We ran PET-OMat-S calculations in UPET for 12 point defects in crystals that contain gold, and the table gives their outward shift of the neighbours and maximum shift of a host atom.

| crystal | crystal structure | defect | mean outward shift of neighbours (Å) | max. shift of a host atom (Å) |
|---|---|---|---|---|
| AgAu3 | Cu3Au type | Au-on-Ag antisite, cell of 32 atoms | 0.00 | 0.00 |
| AuPd | R-3m | Pd-on-Au antisite, −0.5% biaxial strain in the (0001) plane, cell of 32 atoms | -0.02 | 0.02 |
| Zr3Au | Pm-3n | Au-on-Zr antisite, cell of 32 atoms | -0.01 | 0.05 |
| Cu2Au | CdI2 type | Cu-on-Au antisite, cell of 27 atoms | -0.05 | 0.06 |
| Au | hcp | Au vacancy, cell of 35 atoms | -0.05 | 0.07 |
| Au2Pd | I4/mmm | Pd vacancy, cell of 26 atoms | -0.04 | 0.08 |
| Cu3Au | Cu3Au type | Au-on-Cu antisite, cell of 32 atoms | 0.06 | 0.08 |
| AuPt | R-3m | Pt vacancy, cell of 31 atoms | -0.03 | 0.10 |
| Au5Sb | R32 | Sb vacancy, cell of 23 atoms | -0.10 | 0.12 |
| Mg6AgAu | P4/mmm | Au vacancy, cell of 31 atoms | 0.06 | 0.15 |
| Y2CuAuSb4 | P-4m2 | Cu-on-Y antisite, cell of 32 atoms | -0.01 | 0.22 |
| LuAu | CsCl type | Lu-on-Au antisite, cell of 32 atoms | 0.14 | 0.27 |

The maximum shift of a host atom ranges from 0.00 Å for the Au-on-Ag antisite in AgAu3 up to 0.27 Å for the Lu-on-Au antisite in LuAu. The outward shifts of the neighbours do not follow the maximum shifts of a host atom in any recognisable pattern.